### Shortest interatomic distances of crystals that contain lanthanum

Values of shortest interatomic distances for 10 crystals that contain lanthanum are given below. They were calculated with the unnamed code at the PBEsol level. Mean atomic masses are given from the formula and are not calculation results.

```
crystal         structure  mean atomic mass (u)  shortest distance (Å)
LaBi            rock salt                173.94                   3.28
La3Tl          Cu3Au type                155.28                   3.52
LaPt3Si              P4mm                150.45                   2.31
LaSb            rock salt                130.34                   3.23
La3Se4              I-43d                104.66                   3.04
La5Si3           P6_3/mcm                 97.35                   3.04
La2S3               P-3m1                 74.80                   2.78
La2WN4             I4/mmm                 73.96                   1.98
LaReN3   cubic perovskite                 73.43                   1.96
LaOF               P4/nmm                 57.97                   2.38
```

A higher mean atomic mass tends to go with a larger shortest interatomic distance. This is a tendency, not a strict rule. The tendency does not hold for LaPt3Si and La5Si3. Here LaPt3Si has the higher mean atomic mass, 150.45 u against 97.35 u, but a smaller shortest interatomic distance, 2.31 Å against 3.04 Å.

The same happens for La2WN4 and LaOF. Of the two, La2WN4 has the higher mean atomic mass (73.96 u vs. 57.97 u). Its shortest interatomic distance is still smaller (1.98 Å vs. 2.38 Å). The shortest interatomic distance ranges from 1.96 Å for LaReN3 to 3.52 Å for La3Tl. La2S3 and La2WN4 have nearly the same mean atomic mass, 74.80 u and 73.96 u. Their shortest interatomic distances differ clearly: 2.78 Å against 1.98 Å.